We report the maximum gap near the Fermi level, maximum shift of a host atom and defect formation energy of 7 point defects in crystals that contain selenium, calculated at the optB88-vdW level with CP2K 2026.2.

| crystal | crystal structure | defect | max. gap near the Fermi level (eV) | max. shift of a host atom (Å) | defect formation energy (eV) |
|---|---|---|---|---|---|
| BaSe3 | P-42_1m | Se interstitial, cell of 33 atoms | 0.5 | 0.6 | 1.5 |
| Sb4Te2Se3S | Cm | Se vacancy (site 3 of 3), cell of 29 atoms | 0.5 | 0.5 | 1.5 |
| Pb3Se2S | Immm | Se-on-Pb antisite (site 2 of 2), cell of 30 atoms | 0.3 | 0.4 | 2.3 |
| Pb4TeSe3 | Cmmm | Se vacancy (site 2 of 2), cell of 31 atoms | 0.2 | 0.2 | 2.4 |
| Sb2TeSe2 | R3m | Sb vacancy (next to 6 Se), cell of 34 atoms | 0.5 | 0.1 | 2.1 |
| W2Te2SeS | P3m1 | H interstitial, cell of 25 atoms | 0.5 | 0.1 | 0.9 |
| WMoSe4 | P-6m2 | Se vacancy (next to 3 Mo), −1.6% biaxial strain in the (0001) plane, cell of 23 atoms | 0.4 | 0.1 | 2.5 |

Crystals with a larger maximum gap near the Fermi level tend to have a lower defect formation energy. An exception is the Se vacancy in WMoSe4, whose maximum gap near the Fermi level of 0.4 eV exceeds that of the Se-on-Pb antisite in Pb3Se2S (0.3 eV), yet whose defect formation energy (2.5 eV) is higher than that of the Se-on-Pb antisite in Pb3Se2S (2.3 eV). The highest defect formation energy in the table belongs to the Se vacancy in WMoSe4 (2.5 eV), the lowest to the H interstitial in W2Te2SeS (0.9 eV). Here the defects carry no charge, and their energies assume atoms are exchanged with the pure elements.